Here are density, Young's modulus and bulk modulus of 11 crystals that contain zirconium. Every number comes from a PET-MAD-S 1.6 calculation in UPET 0.3.1.

```
crystal           density (g/cm³)  Young's modulus (GPa)  bulk modulus (GPa)
ZrHf2SnS8 (C2/m)              4.8                     70                45.2
Zr4Si3Ge (P2/m)               5.8                     93               102.1
ZrTaV4 (F-43m)                8.4                    117               132.1
ZrHfTiWSi8 (P2)               6.8                    252               141.3
Zr3TaSi3Ge (Pm)               7.4                    218               143.5
ZrTa2Au (Ama2)               14.5                    143               145.9
Zr2HfTiN4 (Cccm)              8.5                    338               219.6
ZrHf3N4 (Cmmm)               12.0                    327               223.4
Zr5HfN6 (Cm)                  8.3                    409               239.0
ZrTaWC3 (P-3m1)              11.9                    385               263.5
ZrWMo4N6 (P3m1)               9.9                    431               295.0
```

Density ranges from 4.8 g/cm³ for ZrHf2SnS8 to 14.5 g/cm³ for ZrTa2Au. Crystals with a higher bulk modulus tend to have a higher density as well, though not without exceptions.

Compare Zr5HfN6 with ZrTa2Au: bulk modulus 239.0 GPa against 145.9 GPa, so Zr5HfN6 has the higher bulk modulus. Its density, 8.3 g/cm³, is still lower than the 14.5 g/cm³ of ZrTa2Au. Zr3TaSi3Ge and ZrTaV4 are another exception: Zr3TaSi3Ge has the higher bulk modulus (143.5 GPa against 132.1 GPa), yet its density is lower (7.4 g/cm³ against 8.4 g/cm³). Zr3TaSi3Ge and ZrTa2Au have nearly the same bulk modulus (143.5 GPa and 145.9 GPa) but clearly different density (7.4 g/cm³ and 14.5 g/cm³). For the 3 entries that contain silicon, the average density comes to 6.7 g/cm³, and for the remainder to 9.8 g/cm³.